**The minimum direct gap and electron affinity of films that contain tellurium, calculated**

Listed below are 15 films that contain tellurium with their minimum direct gap and electron affinity. All values were calculated with HSE06@PBE, using GPAW. The structures had been relaxed beforehand with r2SCAN.

| crystal | crystal structure | film | minimum direct gap (eV) | electron affinity (eV) |
|---|---|---|---|---|
| Pb2TeSe(001) | C2/m | 7.3 Å | 0.76 | 3.74 |
| Pb6Te5Se(10-10) | P-3m1 | 7.8 Å | 1.14 | 4.00 |
| GeSnTe2(010) | Cm | 8.6 Å | 1.19 | 3.83 |
| PbTe(001) | rock salt | 9.7 Å | 1.23 | 3.57 |
| NaLaTe2(10-10) | R-3m | 5.3 Å | 1.74 | 3.23 |
| Cs2Te3(110) | Cmc2_1 | 6.9 Å | 1.87 | 2.56 |
| Cd2HgTe2S(010) | Imm2 | 4.5 Å | 1.87 | 3.88 |
| Cd2TeSe(100) | Pmn2_1 | 6.7 Å | 2.17 | 3.76 |
| CdPbTeS(11-20) | R3m | 8.4 Å | 2.24 | 3.50 |
| MgCdHgTe3(010) | Imm2 | 4.6 Å | 2.38 | 3.44 |
| SrTe(001) | – | 13 Å, Sr at the surface | 2.68 | 2.32 |
| MgZn2Te3(100) | Imm2 | 8.7 Å | 2.87 | 3.03 |
| ZnTe(110) | zinc blende | 4.3 Å | 3.23 | 2.71 |
| MgTe(10-10) | wurtzite | 7.9 Å | 3.30 | 3.00 |
| BaTeO3(001) | P2_1/m | 20.3 Å | 3.88 | 2.12 |

Crystals with a larger minimum direct gap mostly have a smaller electron affinity. MgCdHgTe3(010) goes against this. Its minimum direct gap is larger than that of Cs2Te3(110) (2.38 eV against 1.87 eV), yet its electron affinity is larger (3.44 eV against 2.56 eV). Cd2HgTe2S(010) and Pb2TeSe(001) give one more counter-example. With the larger minimum direct gap of the two, 1.87 eV against 0.76 eV, Cd2HgTe2S(010) still has the larger electron affinity: 3.88 eV against 3.74 eV. Among the crystals, the 4 that contain lead average 1.34 eV in minimum direct gap. The others average 2.47 eV. At the top of the range in minimum direct gap stands BaTeO3(001), with 3.88 eV. At the bottom stands Pb2TeSe(001), with 0.76 eV.